Lattice parameter c and density of crystals of space group Pmn2_1 that contain nitrogen

Below are the lattice parameter c and density of 6 crystals of space group Pmn2_1 that contain nitrogen. They were calculated with PBE. The program was VASP 6.6.1.

| crystal | c (Å) | density (g/cm³) |
|---|---|---|
| In2PN | 6.284 | 5.52 |
| Ga2AsN | 5.888 | 5.57 |
| GaInN2 | 5.479 | 6.40 |
| TaNb2N3 | 5.122 | 10.35 |
| Nb2VN3 | 5.014 | 7.54 |
| VMo2N3 | 4.914 | 8.13 |

As a rule, a higher density goes with a smaller lattice parameter c in this table. Compare TaNb2N3 with Nb2VN3. The density is higher for TaNb2N3 (10.35 g/cm³ against 7.54 g/cm³). The lattice parameter c is larger for TaNb2N3 (5.122 Å against 5.014 Å). This runs against the tendency. In2PN has the largest lattice parameter c in the table, at 6.284 Å. VMo2N3 has the smallest, at 4.914 Å.